### Calculated mean nearest-neighbour distance and formation energy for crystals that contain magnesium

This table collects 19 crystals that contain magnesium. Their mean nearest-neighbour distance and formation energy were calculated with SevenNet 0.13.0 at the SevenNet-l3i5 level.

\begin{tabular}{lrr}
\hline
crystal & mean nearest-neighbour distance (Å) & formation energy (eV/atom) \\
\hline
K2Mg2SbAs (Imma) & 3.0412 & -0.64 \\
Mg3CdF8 (Cmcm) & 2.0336 & -3.22 \\
Mg2Ni (P6\_222) & 2.6415 & -0.18 \\
MgCd2Se2S (I-4m2) & 2.5914 & -0.83 \\
Mg2Zr3O8 (P6\_3mc) & 2.0872 & -3.04 \\
LaMgScO4 (I4mm) & 1.9935 & -2.96 \\
Mg4Cd3O7 (C2/m) & 2.1381 & -1.90 \\
MgHfIn2O6 (P-6m2) & 2.0568 & -2.18 \\
Mg3Au (P6\_3/mmc) & 2.7527 & -0.39 \\
Mg5ZnO6 (P31m) & 1.9935 & -2.43 \\
MgNi3C (Pm-3m) & 2.0640 & -0.19 \\
MgAlGaO4 (Imma) & 1.9570 & -2.55 \\
MgCdTe2 (R3m) & 2.8284 & -0.68 \\
Mg2InPO2 (I4/mmm) & 2.2126 & -1.53 \\
MgZnO2 (Pm) & 1.9942 & -2.02 \\
MgMnCo2Ag2 (P2\_1/m) & 2.5144 & 0.08 \\
MgAg (CsCl type) & 2.8888 & -0.24 \\
LaMg2TaO6 (P4/mmm) & 2.2150 & -1.99 \\
MgZnO2 (R-3m) & 2.1372 & -2.00 \\
\hline
\end{tabular}

Looking at mean nearest-neighbour distance and formation energy side by side, most crystals with a larger mean nearest-neighbour distance also show a higher formation energy. One exception is K2Mg2SbAs. Its mean nearest-neighbour distance is larger than that of MgMnCo2Ag2 (3.0412 Å against 2.5144 Å), yet its formation energy is lower (-0.64 eV/atom against 0.08 eV/atom). With a mean nearest-neighbour distance of 2.0872 Å for Mg2Zr3O8 and 2.0640 Å for MgNi3C, the two are almost equal in mean nearest-neighbour distance. Their formation energy values, -3.04 eV/atom and -0.19 eV/atom, are not.